The mean nearest-neighbour distance and work function of films that contain tantalum

Using r2SCAN in the unnamed code, we calculated the mean nearest-neighbour distance and work function of 8 films that contain tantalum, and the results are collected in the table below.

```
crystal          crystal structure                    film  mean nearest-neighbour distance (Å)  work function (eV)
TaW6(010)                     Fmmm                  11.2 Å                               2.7092               4.835
TaVC2(10-10)                  R-3m                   5.3 Å                               1.9571               4.303
TaC(110)                         –  8 Å, Ta at the surface                               2.0351               4.180
TaMo(100)                     Cmmm                   8.1 Å                               2.6544               3.801
TaMoN(110)                  P4/nmm                   4.3 Å                               2.1547               3.782
Ta4NbC4(001)                  I4/m                   8.9 Å                               2.1341               3.689
HfTa2Nb2C5(010)               Imm2                   9.0 Å                               2.1547               3.421
TiTaC(11-20)                     –  9 Å, Ta at the surface                               2.0843               3.354
```

As far as this table goes, the mean nearest-neighbour distance and the work function seem to be unrelated. Of all the crystals here, TaW6(010) has the largest mean nearest-neighbour distance, at 2.7092 Å, and TaVC2(10-10) the smallest mean nearest-neighbour distance, at 1.9571 Å.